This update covers 6 crystals that contain scandium, with the maximum zone-centre phonon frequency without LO shift, volume per atom, density and minimum optical phonon frequency of each calculated with MACE-MPA-0 in MACE.

```
crystal    structure  max. phonon at Γ, no LO shift (cm⁻¹)  volume per atom (Å³)  density (g/cm³)  min. optical phonon at Γ (cm⁻¹)
ScH2        fluorite                               1226.19                 9.013              2.9                           991.78
Sc2InN3       P4/mmm                                580.60                12.016              5.7                            88.47
YSc2In2N5       R-3m                                529.88                12.725              6.2                            66.13
ScTaGa2         Pmmm                                216.85                17.252              8.8                            66.08
YScGaN3         Imm2                                545.97                12.099              5.6                          −173.05
La2ScAlO6      Fm-3m                                768.23                12.130              6.1                          −218.61
```

On the whole, the density follows the volume per atom upward, although some crystals may not fit the trend. The trend does not hold for YScGaN3 compared with Sc2InN3. With 12.099 Å³ against 12.016 Å³, YScGaN3 has the larger volume per atom, but its density of 5.6 g/cm³ is lower than that of Sc2InN3, which is 5.7 g/cm³. The density follows directly from two numbers: the mean atomic mass in u and the volume per atom in Å³. Their ratio, times 1.6605, is the density in g/cm³. Of the crystals in the table, ScTaGa2 has the largest volume per atom, at 17.252 Å³, and ScH2 the smallest, at 9.013 Å³. Where the table gives a negative frequency, the frequency is really imaginary, so that structure is not stable in the form shown.